Mean nearest-neighbour distance, maximum atomic spin moment and density of states near the Fermi level of crystals that contain platinum

We calculated the mean nearest-neighbour distance, maximum atomic spin moment and density of states near the Fermi level of 6 crystals that contain platinum with LDA, using SIESTA 5.4.2. The results are listed below.

```
crystal,mean nearest-neighbour distance (Å),max. spin moment of an atom (μB),DOS within 0.2 eV of the Fermi level (states/eV per atom)
MnPtSb (half-Heusler),2.65,3.8,0.2
FeCoPt (C2/m),2.52,2.7,1.1
Fe2NiPt (P2/m),2.53,2.6,0.9
FeCo2Pt (P2/m),2.53,2.6,1.0
VPtSi (half-Heusler),2.48,1.0,0.8
V2CoPtSi4 (Pm),2.36,0.0,0.5
```

MnPtSb has the largest maximum atomic spin moment in the table, 3.8 μB, and V2CoPtSi4 has the smallest maximum atomic spin moment, 0.0 μB. Compared pair by pair, the crystal whose mean nearest-neighbour distance is larger usually has the larger maximum atomic spin moment too. Fe2NiPt and FeCoPt go against this tendency. Fe2NiPt has the larger mean nearest-neighbour distance (2.53 Å against 2.52 Å), yet its maximum atomic spin moment is smaller: 2.6 μB against 2.7 μB.